# The elastic constant C44 and longitudinal speed of sound of crystals that contain cadmium

Using PET-OMat-S in UPET, we calculated the elastic constant C44 and longitudinal speed of sound of 10 crystals that contain cadmium, and the results are collected in the table below. Mean atomic masses come straight from the formulae rather than from the calculations.

| crystal | C44 (GPa) | mean atomic mass (u) | longitudinal speed of sound (km/s) |
|---|---|---|---|
| CdSnAsP (R3m) | 17.21 | 84 | 3.616 |
| In4CdP4S (R3m) | 24.37 | 73 | 4.540 |
| ZnCd3Se4 (P-43m) | 24.97 | 90 | 3.638 |
| CdCoO2 (P4/mmm) | 52.46 | 51 | 5.467 |
| K3Cd2Cl7 (I4/mmm) | 6.48 | 49 | 3.613 |
| Cd2Fe3Co3C2 (P4mm) | 68.26 | 59 | 5.718 |
| CrCdSe2 (R3m) | 5.59 | 81 | 3.402 |
| Zn4CdSe3S2 (R3m) | 22.21 | 67 | 4.356 |
| Mg3Cd2TeS4 (R3m) | 16.51 | 55 | 4.499 |
| Cd3HgTe2Se2 (P3m1) | 12.60 | 119 | 3.087 |

As a loose trend, the elastic constant C44 is higher in those crystals whose longitudinal speed of sound is higher. The comparison of Mg3Cd2TeS4 with ZnCd3Se4 goes against the trend. With 4.499 km/s to 3.638 km/s, Mg3Cd2TeS4 has the higher longitudinal speed of sound, but with 16.51 GPa to 24.97 GPa, its elastic constant C44 is the lower of the two. If the table is split in two, the 4 crystals that contain selenium average 3.621 km/s in longitudinal speed of sound, while the remaining ones average 4.575 km/s.